Table of maximum atomic spin moment and density of states near the Fermi level for tin-doped crystals

Below are maximum atomic spin moment and density of states near the Fermi level for 10 tin-doped crystals. They come from calculations with r2SCAN, carried out in the unnamed plane-wave code. The structures used here come from earlier relaxations with PBEsol.

\begin{tabular}{lrrrr}
\hline
crystal & crystal structure & defect & max. spin moment of an atom (μB) & DOS within 0.4 eV of the Fermi level (states/eV per atom) \\
\hline
MnInO3 & P6\_3/mmc & Sn-doped, cell of 30 atoms & 3.557 & 0.1 \\
MnGaCu2Te4 & I-4 & Sn-doped, cell of 32 atoms & 4.111 & 0.3 \\
ZrTi2Cr2N5 & R3m & Sn-doped, cell of 40 atoms & 2.383 & 0.3 \\
MnCo2Si & Heusler & Sn-doped, cell of 32 atoms & 3.136 & 0.3 \\
Al4CoNi3 & Im-3m & Sn-doped, cell of 32 atoms & 1.222 & 0.4 \\
MnNi2Sb & Heusler & Sn-doped, cell of 32 atoms & 3.819 & 0.5 \\
Fe2SiGe & P-6m2 & Sn-doped, cell of 36 atoms & 1.976 & 0.6 \\
Zr2GaFe3 & P6\_3/mmc & Sn-doped, cell of 36 atoms & 2.096 & 0.6 \\
Mn2IrGe & F-43m & Sn-doped, cell of 32 atoms & 3.430 & 0.8 \\
CsEuSi4 & Pmmm & Sn-doped, cell of 24 atoms & 6.706 & 1.0 \\
\hline
\end{tabular}

Of all entries, Sn-doped CsEuSi4 shows the largest maximum atomic spin moment (6.706 μB) and Sn-doped Al4CoNi3 the smallest (1.222 μB). Maximum atomic spin moment and density of states near the Fermi level do not appear to be connected in any clear way here.